### Films with (100) faces: calculated surface energy and work function

The table below lists the surface energy and work function of 17 films with (100) faces, as calculated with PBE in VASP.

```
crystal          crystal structure    film  surface energy (J/m²)  work function (eV)
LiFeF4(100)                   Cmmm   9.7 Å                  1.310                8.03
Al4CuRu(100)                P4/nmm   6.2 Å                  1.315                4.31
ZrHfGe2(100)                  Pmmn   4.0 Å                  1.566                3.56
ScAuGe(100)                 P4/nmm   9.5 Å                  0.694                3.77
Li2Ag5(100)                   C2/m   4.9 Å                  0.732                4.12
ZrHfCN(100)                 Pmn2_1   4.8 Å                  2.706                3.42
ZnTeO4(100)                   Pnma  14.6 Å                  1.021                5.95
MgAl2(100)                    Cmcm   8.3 Å                  0.839                4.06
ZrHf5N6(100)                  C2/m   9.7 Å                  2.688                3.53
SrAg2Si2(100)               I4/mmm   6.6 Å                  0.926                3.81
RuWN(100)                   P4/nmm   7.1 Å                  2.597                4.58
NbNi2Ge(100)                  Pmmn   4.0 Å                  1.763                4.53
TaNi3(100)                    Pmmn   4.3 Å                  2.180                4.86
CoAsP(100)                    P2_1  15.6 Å                  0.982                4.97
NbWMo(100)                    Fmm2   8.0 Å                  3.259                4.03
TiSnAs2Te2(100)               Imm2   5.5 Å                  0.279                4.67
TiPt(100)                     Pmma   9.3 Å                  1.801                4.31
```

No clear connection between the work function and the surface energy can be seen in these results. Of the crystals in the table, NbWMo(100) has the highest surface energy, at 3.259 J/m², and TiSnAs2Te2(100) the lowest surface energy, at 0.279 J/m².